# The mean nearest-neighbour distance, surface energy and electron affinity of films with (010) faces, calculated

This table holds mean nearest-neighbour distance, surface energy and electron affinity of 18 films with (010) faces, all worked out by calculation in VASP with PBEsol.

| crystal | crystal structure | film | mean nearest-neighbour distance (Å) | surface energy (J/m²) | electron affinity (eV) |
|---|---|---|---|---|---|
| In2O3(010) | Pbcn | 8.3 Å | 2.1076 | 1.42 | 6.012 |
| OsSe2(010) | Pnnm | 6.0 Å | 2.3849 | 1.35 | 4.967 |
| ZrGeO4(010) | P2_1/c | 7.0 Å | 1.8724 | 1.14 | 4.659 |
| AlInB2Sb4(010) | Cm | 10.1 Å | 2.3784 | 0.38 | 4.451 |
| Al2In2AsN3(010) | Cm | 8.8 Å | 2.0008 | 0.88 | 4.448 |
| Al2GaAsP2(010) | Imm2 | 17.6 Å | 2.3678 | 1.02 | 4.438 |
| Na2CdSnSe4(010) | C2/m | 9.9 Å | 2.6800 | 0.39 | 4.379 |
| Al2GaInSb4(010) | Cm | 11.0 Å | 2.6695 | 0.55 | 4.223 |
| Ga2AsN(010) | Cm | 10.7 Å | 2.0471 | 0.67 | 4.011 |
| Mg3ZnCd2Te6(010) | Cm | 20.4 Å | 2.7135 | 0.33 | 3.889 |
| Al3GaP4(010) | Cm | 3.9 Å | 2.2948 | 0.76 | 3.864 |
| Ag2Se(010) | Cmcm | 3.9 Å | 2.4856 | 0.18 | 3.811 |
| ZnSb(010) | Pbca | 3.8 Å | 2.5423 | 0.41 | 3.723 |
| GaAl3N4(010) | Cm | 4.7 Å | 1.8334 | 2.37 | 3.647 |
| MgPbS2(010) | Pmmn | 14.2 Å | 2.6515 | 0.23 | 3.298 |
| CsInSe3(010) | P2_1/c | 11.8 Å | 2.7080 | 0.12 | 3.106 |
| LaCN2Cl(010) | P2_1/m | 6.0 Å | 1.7725 | 0.68 | 2.811 |
| SrCl2(010) | Pnnm | 10.0 Å | 2.8232 | 0.26 | 2.460 |

On the whole, the mean nearest-neighbour distance is smaller where the surface energy is higher. In2O3(010) goes against this. Its surface energy is higher than that of LaCN2Cl(010) (1.42 J/m² against 0.68 J/m²), yet its mean nearest-neighbour distance is larger (2.1076 Å against 1.7725 Å). Among the crystals, the 4 that contain nitrogen average 1.15 J/m² in surface energy. The others average 0.61 J/m². The lowest surface energy is that of CsInSe3(010), 0.12 J/m². The highest is that of GaAl3N4(010), 2.37 J/m².